**Volume per atom and isotopically pure lattice thermal conductivity at 300 K of crystals that contain sodium**

For 9 crystals that contain sodium, the volume per atom and isotopically pure lattice thermal conductivity at 300 K are given in the following table. The values were obtained from calculations with PET-MAD-S 1.6+D3(BJ) in UPET 0.3.1. Unlike the other values, the mean atomic mass is not a calculated result. It is taken from the formula.

```
crystal,volume per atom (Å³),mean atomic mass (u),"lattice thermal conductivity at 300 K, single isotopes (W/(m K))"
Na8SeS3 (Pm-3m),22.988,29.9,5.34
Na2Se (antifluorite),25.130,41.7,5.96
NaZnAs (P4/nmm),19.373,54.4,3.08
NaCoO2 (R-3m),9.156,28.5,44.32
NaF (rock salt),11.892,21.0,24.22
NaLi2Sb (Heusler),18.737,39.7,6.63
Na8Se3S (Pm-3m),24.390,37.7,4.43
Na4SeS (Pmmn),23.675,33.8,4.13
Na2S (antifluorite),22.322,26.0,9.26
```

The isotopically pure lattice thermal conductivity at 300 K ranges from 3.08 W/(m K) for NaZnAs to 44.32 W/(m K) for NaCoO2. In general, the mean atomic mass tends to be lower where the isotopically pure lattice thermal conductivity at 300 K is higher. This is a tendency, not a strict rule. The trend does not hold everywhere. Compared with Na4SeS, Na2Se has a higher isotopically pure lattice thermal conductivity at 300 K (5.96 W/(m K) against 4.13 W/(m K)), but its mean atomic mass is higher (41.7 u against 33.8 u). When the mean isotopically pure lattice thermal conductivity at 300 K is taken separately, 4.96 W/(m K) is obtained for the 4 crystals that contain selenium and 17.50 W/(m K) for the others.